# Table of minimum direct gaps for crystals that contain silicon

This file holds minimum direct gaps for 11 crystals that contain silicon. The values come from SCAN calculations run in VASP. Structure relaxation was done with PBE prior to the calculations listed here. Unlike the other values, the mean atomic mass does not come from the calculations. It is fixed by the formula.

```
crystal    structure  minimum direct gap (eV)  mean atomic mass (u)
SnSiO4           I-4                     3.88                 35.13
SiGe            Imm2                     0.34                 50.36
Si2N2O        Cmc2_1                     5.38                 20.04
OsSi           P2_13                     0.68                109.16
SiGeSn2O8       Cmm2                     1.72                 38.84
Si2Ge3Sn       I-4m2                     0.35                 65.46
SiO2        P4_32_12                     5.98                 20.03
SiGe            Pmma                     0.81                 50.36
Si4Ge           C2/m                     1.16                 36.99
HfSiC2        P6_3mc                     1.40                 57.65
ZrSi2GeO8       P2/m                     1.93                 29.00
```

Sorting by minimum direct gap roughly reverses the order by mean atomic mass. Crystals with a larger minimum direct gap mostly have a lower mean atomic mass. The trend does not hold for OsSi and SiGe (Imm2). Minimum direct gap: 0.68 eV for OsSi, 0.34 eV for SiGe (Imm2). Mean atomic mass: 109.16 u for OsSi, 50.36 u for SiGe (Imm2). So OsSi has the larger minimum direct gap, but its mean atomic mass is higher. Mean minimum direct gap: 3.78 eV for the 5 crystals that contain oxygen, 0.79 eV for the others.